Crystals of three elements: formation energy and minimum direct gap

We start from a table of 10 crystals of three elements. The columns give the formation energy and minimum direct gap, which were obtained from rev-vdW-DF2 calculations run in VASP.

```json
[
  {"crystal": "WMo2Te6", "structure": "P3m1", "formation energy (eV/atom)": -0.184, "minimum direct gap (eV)": 0.960},
  {"crystal": "ZnSn7Se8", "structure": "Cm", "formation energy (eV/atom)": -0.431, "minimum direct gap (eV)": 0.432},
  {"crystal": "Mg3CdS4", "structure": "P4mm", "formation energy (eV/atom)": -0.905, "minimum direct gap (eV)": 0.512},
  {"crystal": "InBN2", "structure": "Pmmn", "formation energy (eV/atom)": -0.083, "minimum direct gap (eV)": 0.560},
  {"crystal": "Sn4Se3S", "structure": "Pmm2", "formation energy (eV/atom)": -0.490, "minimum direct gap (eV)": 0.365},
  {"crystal": "MgSn2O3", "structure": "P4mm", "formation energy (eV/atom)": -1.770, "minimum direct gap (eV)": 1.684},
  {"crystal": "SiGeP2", "structure": "R3m", "formation energy (eV/atom)": -0.041, "minimum direct gap (eV)": 1.529},
  {"crystal": "SnPb2O3", "structure": "P2_1/m", "formation energy (eV/atom)": -1.322, "minimum direct gap (eV)": 1.841},
  {"crystal": "CdSn3O4", "structure": "P3m1", "formation energy (eV/atom)": -1.229, "minimum direct gap (eV)": 0.787},
  {"crystal": "GeSiC2", "structure": "P-3m1", "formation energy (eV/atom)": 0.503, "minimum direct gap (eV)": 1.498}
]
```

The formation energy and the minimum direct gap do not seem to follow each other here in any clear way. The 3 crystals that contain oxygen have a mean formation energy of −1.440 eV/atom. For the others, the mean is −0.233 eV/atom. Reading down the formation energy column, GeSiC2 has the highest value at 0.503 eV/atom, and MgSn2O3 has the lowest at −1.770 eV/atom.